For 10 crystals that contain barium, the band gap, formation energy and volume per atom given here were computed at the rev-vdW-DF2 level using CP2K 2026.2.

| crystal | structure | band gap (eV) | formation energy (eV/atom) | volume per atom (Å³) |
|---|---|---|---|---|
| BaGeF4 | P4/nmm | 4.01 | -3.1078 | 16.3 |
| BaRh2As2 | I4/mmm | 0.00 | -0.6908 | 21.8 |
| BaPd2Sb2 | P4/mmm | 0.00 | -0.5462 | 26.5 |
| BaGeCl4 | P4/nmm | 2.96 | -1.8854 | 27.1 |
| BaSe3 | P-42_1m | 0.88 | -1.1023 | 29.1 |
| BaSn5 | P6/mmm | 0.00 | -0.3409 | 31.5 |
| Ba2N | R-3m | 0.00 | -0.5778 | 35.6 |
| BaAl2Te4 | I422 | 1.67 | -0.9592 | 35.7 |
| Cs2BaSnBr2Cl4 | I4/mmm | 3.26 | -1.9622 | 41.4 |
| Ba4BiAs | Cmcm | 0.00 | -0.8370 | 42.8 |

Among the crystals listed, Ba4BiAs has the largest volume per atom, at 42.8 Å³, while BaGeF4 has the smallest, at 16.3 Å³. No clear relation between the band gap and the volume per atom is apparent in this table.